The volume per atom and density in this table belong to 11 crystals that contain indium and result from calculations with SevenNet-l3i5 in SevenNet. Note the difference in origin: the calculations give the other values, while the formula gives the mean atomic mass.

| crystal | structure | volume per atom (Å³) | mean atomic mass (u) | density (g/cm³) |
|---|---|---|---|---|
| In7As3P4 | R3m | 27.8 | 82 | 4.92 |
| ScGaIn2N4 | I-4 | 14.5 | 50 | 5.72 |
| Sc2GaInSe6 | R3 | 25.1 | 75 | 4.94 |
| InCoO3 | cubic perovskite | 10.2 | 44 | 7.21 |
| AlGa2In2Sb5 | Imm2 | 32.4 | 100 | 5.15 |
| NaMn2InSe4 | I-42m | 28.6 | 70 | 4.10 |
| Mn2InB2 | Cmmm | 10.7 | 49 | 7.62 |
| Hf3InN4 | Pm-3m | 12.1 | 88 | 12.16 |
| HfIn2CdO6 | P-6m2 | 14.3 | 62 | 7.17 |
| In2S3 | R-3c | 22.9 | 65 | 4.72 |
| In2Pb2O5 | Ima2 | 16.8 | 80 | 7.94 |

Hf3InN4 has the highest density in the table, 12.16 g/cm³, and NaMn2InSe4 has the lowest, 4.10 g/cm³. Sort the table by density, and the volume per atom mostly decreases along it.

AlGa2In2Sb5 does not fit this tendency: its density is higher than that of In2S3 (5.15 g/cm³ against 4.72 g/cm³), yet its volume per atom is larger, 32.4 Å³ against 22.9 Å³. Although AlGa2In2Sb5 has the larger volume per atom, it is the denser of the two, because its atoms are heavier on average: 100 u against 65 u for In2S3.